## Films that contain silicon, surface energy and mean nearest-neighbour distance

Below are surface energy and mean nearest-neighbour distance for 10 films that contain silicon. The values were computed with PET-OMat-S, using UPET.

| crystal | crystal structure | film | surface energy (J/m²) | mean nearest-neighbour distance (Å) |
|---|---|---|---|---|
| MgAl2Si2(11-20) | P-3m1 | 8.1 Å | 0.88 | 2.5567 |
| ZnSiN2(11-20) | P3m1 | 7.6 Å | 1.02 | 1.7762 |
| Pt2SiGe(010) | Pmc2_1 | 12.0 Å | 1.48 | 2.4182 |
| Si3C(110) | Imm2 | 6.5 Å | 1.48 | 1.8711 |
| YNiSi3(100) | Cmmm | 5.8 Å | 1.50 | 2.4175 |
| W2MoSi6(001) | C222 | 19.8 Å | 1.64 | 2.5271 |
| TiMoSi3Ge(100) | C2 | 6.2 Å | 1.77 | 2.5304 |
| NiSi(100) | Pnma | 7.7 Å | 1.98 | 2.2850 |
| VFeSi2(100) | P2_1 | 13.7 Å | 2.19 | 2.3291 |
| Ta2Si(101) | I4/mcm | 7.9 Å | 2.52 | 2.5807 |

Surface energy: maximum 2.52 J/m² (Ta2Si(101)), minimum 0.88 J/m² (MgAl2Si2(11-20)). The data show no clear dependence of mean nearest-neighbour distance on surface energy. For Si3C(110) and YNiSi3(100), surface energy is almost the same (1.48 J/m², 1.50 J/m²), while mean nearest-neighbour distance is clearly not (1.8711 Å, 2.4175 Å).